## Change in volume per atom and distance to the site's neighbours computed for point defects in crystals that contain antimony

The following table reports the change in volume per atom and distance to the site's neighbours of 8 point defects in crystals that contain antimony. All values were computed at the PBE level with VASP 6.6.1.

| crystal | crystal structure | defect | change in volume (%) | mean distance to neighbours (Å) |
|---|---|---|---|---|
| AlGaSbAs | P3m1 | Sn-doped, cell of 36 atoms | 1.652 | 2.775 |
| V6SnSb | Pm-3 | Bi-doped, cell of 32 atoms | 0.477 | 2.812 |
| Al2Ga4SbAs5 | P3m1 | Si-doped, cell of 36 atoms | -0.431 | 2.432 |
| AlGaIn4Sb6 | Pm | Cd-doped, cell of 24 atoms | -0.444 | 2.824 |
| AlGa2Sb3 | Cm | Zn-doped, cell of 24 atoms | -0.559 | 2.653 |
| AlGaIn2Sb4 | P-42m | 25% Mg | -1.073 | 2.786 |
| NbSb2 | C2/m | 25% W | -1.275 | 2.921 |
| In4Sb3As | P-43m | N-doped, cell of 32 atoms | -3.629 | 2.283 |

The change in volume per atom is largest for Sn-doped AlGaSbAs (1.652 %) and smallest for N-doped In4Sb3As (-3.629 %). We find no systematic dependence of the distance to the site's neighbours on the change in volume per atom among these crystals.